I ran PBEsol calculations in CP2K 2026.2 on 14 crystals that contain germanium, and the table below collects their minimum direct gap and effective electron mass. Before these calculations, all structures were relaxed with PBE.

\begin{tabular}{lrrr}
\hline
crystal & structure & minimum direct gap (eV) & electron mass (mₑ) \\
\hline
Hf2SiGeO8 & I-4 & 4.466 & 1.191 \\
Sc2SiGeO7 & Cm & 4.419 & 2.281 \\
SiGeO4 & Cm & 4.241 & 0.649 \\
Si2GeN4 & Pm & 3.583 & 0.407 \\
YInSiGeO7 & P1 & 2.978 & 0.390 \\
Si4GeSnN8 & Pm & 2.904 & 0.420 \\
SiGeSnO6 & P2 & 2.707 & 0.474 \\
MgZnGe2O6 & R3 & 2.645 & 0.249 \\
ZrSi2GeO8 & I-4 & 2.111 & 0.396 \\
HfSi2GeO8 & Pm & 1.884 & 0.506 \\
HfGeO4 & I4\_1md & 1.696 & 0.316 \\
Ge5SnN8 & Pm & 1.309 & 0.203 \\
Ge5SnN8 & R-3m & 1.068 & 0.146 \\
SiGeSn2O8 & C2/m & 0.902 & 0.192 \\
\hline
\end{tabular}

For effective electron mass, the range runs from 0.146 mₑ for Ge5SnN8 (R-3m) up to 2.281 mₑ for Sc2SiGeO7. As a rule, the effective electron mass is larger where the minimum direct gap is larger, with some exceptions. I note an exception in YInSiGeO7 and HfSi2GeO8. The minimum direct gap is 2.978 eV for YInSiGeO7 and 1.884 eV for HfSi2GeO8, and the effective electron mass is 0.390 mₑ and 0.506 mₑ, so the effective electron mass of YInSiGeO7 is smaller. With minimum direct gaps of 4.466 eV and 4.419 eV, Hf2SiGeO8 and Sc2SiGeO7 are almost alike. Their effective electron masses, 1.191 mₑ and 2.281 mₑ, are not.